Crystals with the rock-salt structure that contain arsenic compared by lattice parameter a, formation energy and density

For 9 crystals with the rock-salt structure that contain arsenic, the lattice parameter a, formation energy and density listed here come from calculations with PET-OMAD-S, carried out in UPET. Unlike the other columns, the mean atomic mass needs no calculation of this kind, since it comes straight from the formula.

| crystal | a (Å) | mean atomic mass (u) | formation energy (eV/atom) | density (g/cm³) |
|---|---|---|---|---|
| LaAs | 6.138 | 106.9 | −1.387 | 6.14 |
| AsTe | 5.844 | 101.3 | 0.055 | 6.74 |
| InAs | 5.656 | 94.9 | −0.059 | 6.97 |
| CdAs | 5.566 | 93.7 | 0.138 | 7.22 |
| ScAs | 5.412 | 59.9 | −1.419 | 5.02 |
| GaAs | 5.307 | 72.3 | −0.048 | 6.43 |
| AlAs | 5.242 | 51.0 | −0.227 | 4.70 |
| NbAs | 5.229 | 83.9 | −0.285 | 7.80 |
| BAs | 4.572 | 42.9 | 0.788 | 5.96 |

The highest formation energy in the table belongs to BAs, at 0.788 eV/atom, while ScAs sits at the other end with −1.419 eV/atom. In this set of crystals, the density does not appear to depend in any clear way on the formation energy. The series BAs 0.788 eV/atom, AlAs −0.227 eV/atom, GaAs −0.048 eV/atom, InAs −0.059 eV/atom shows no steady trend in the formation energy as one element is swapped for its heavier group neighbours.